# Density and volume per atom across crystals that contain titanium

We now look at 11 crystals that contain titanium. Their density and volume per atom, as given below, come from SevenNet-0 calculations carried out in SevenNet. The mean atomic mass is simply worked out from the formula, so it is not a result of the calculations.

```
crystal,structure,density (g/cm³),volume per atom (Å³),mean atomic mass (u)
Zr2TiGeO8,I-4,5.44,11.0,36
LiTi2BiO6,R3,5.74,11.8,41
SrMgHfTiO6,F-43m,5.64,12.8,43
TiTaNbAl9,Cm,4.89,16.0,47
TiSiO4,I-4,1.85,20.9,23
Ti2SnO6,C2,2.92,19.6,34
TiW3,Cmmm,15.31,16.2,150
TiO2,P6_422,2.19,20.1,27
SrTi2SnO6,P4/mmm,5.37,12.3,40
Sr2ZrTiO6,I4/m,5.12,13.3,41
KTi2BiO6,Fm-3m,6.05,12.1,44
```

For the volume per atom, the two extremes are TiSiO4, at 20.9 Å³, and Zr2TiGeO8, at 11.0 Å³. There is a general tendency for the density to be lower in crystals whose volume per atom is larger. Compare TiW3 with Zr2TiGeO8. Although the volume per atom of TiW3 (16.2 Å³) is larger than that of Zr2TiGeO8 (11.0 Å³), the density of TiW3 (15.31 g/cm³) is higher than that of Zr2TiGeO8 (5.44 g/cm³). At first sight it may seem odd that TiW3 is denser than Zr2TiGeO8 although it has the larger volume per atom. The explanation is that its atoms are heavier on average, with a mean atomic mass of 150 u against 36 u. Since density is mean atomic mass divided by volume per atom, this is the whole reason. Although TiTaNbAl9 and TiW3 share nearly the same volume per atom, 16.0 Å³ and 16.2 Å³, they differ clearly in density, which is 4.89 g/cm³ for TiTaNbAl9 and 15.31 g/cm³ for TiW3.

These calculations are silent on whether the crystals can be made in practice. Several of them may exist only on paper.